**Calculated density of states near the Fermi level, density and mean nearest-neighbour distance for crystals that contain iron**

This table contains calculated values of the density of states near the Fermi level, density and mean nearest-neighbour distance for 6 crystals that contain iron. The calculations were made with rev-vdW-DF2 in CP2K. The mean atomic mass is not a calculated result but follows from the formula.

| crystal | mean atomic mass (u) | DOS within 0.2 eV of the Fermi level (states/eV per atom) | density (g/cm³) | mean nearest-neighbour distance (Å) |
|---|---|---|---|---|
| FeCoSi4 (R-3m) | 37.85 | 0.6 | 4.869 | 2.3249 |
| ZrFe2Si2 (I4/mmm) | 51.82 | 0.7 | 6.290 | 2.3754 |
| LuFe2Si2 (I4/mmm) | 68.57 | 0.9 | 7.972 | 2.4026 |
| YFe2Si2 (I4/mmm) | 51.35 | 0.9 | 5.762 | 2.4220 |
| BaFe2P2 (I4/mmm) | 62.19 | 0.5 | 5.754 | 2.4333 |
| SrFe2As2 (I4/mmm) | 69.83 | 0.7 | 6.383 | 2.5119 |

Among the crystals listed, the mean nearest-neighbour distance is largest for SrFe2As2 at 2.5119 Å and smallest for FeCoSi4 at 2.3249 Å. The mean nearest-neighbour distance mostly increases along with the mean atomic mass. This does not hold for ZrFe2Si2 and YFe2Si2. The mean atomic mass of ZrFe2Si2 is higher, 51.82 u against 51.35 u, while its mean nearest-neighbour distance is smaller, 2.3754 Å against 2.4220 Å.